Crystals that contain arsenic: minimum direct gaps

Below are 11 crystals that contain arsenic. The minimum direct gaps in the table come from HSE06@PBE calculations run in GPAW 26.7.0. All geometries come from an earlier relaxation with r2SCAN. The mean atomic mass is given by the composition, so it does not come out of the calculations.

| crystal | structure | mean atomic mass (u) | minimum direct gap (eV) |
|---|---|---|---|
| B3AsP2 | I-4m2 | 28 | 1.84 |
| Mg2As2O7 | C2/m | 28 | 5.41 |
| CsZnAs3O6 | R3 | 47 | 4.32 |
| Zr2SbAs3S12 | Pm | 51 | 1.94 |
| Al2GaAs3 | Imm2 | 58 | 2.20 |
| Mg6Sb3As | R-3m | 59 | 0.81 |
| Ga2AsP | P3m1 | 61 | 1.80 |
| Al3Ga3SbAs5 | Cm | 66 | 1.27 |
| Al2InAs3 | P3m1 | 66 | 1.56 |
| In4AsP3 | Pm | 78 | 1.04 |
| IrAs2 | P2_1/c | 114 | 1.55 |

There is a tendency for the mean atomic mass to be lower where the minimum direct gap is larger. Compare IrAs2 with Mg6Sb3As: at 1.55 eV against 0.81 eV, the minimum direct gap of IrAs2 is larger, while its mean atomic mass of 114 u is higher than the 59 u of Mg6Sb3As.

Mg6Sb3As sits at the low end with a minimum direct gap of 0.81 eV, and Mg2As2O7 at the high end with 5.41 eV. Al2InAs3 and IrAs2 have nearly the same minimum direct gap (1.56 eV and 1.55 eV), but clearly different mean atomic masses: 66 u and 114 u.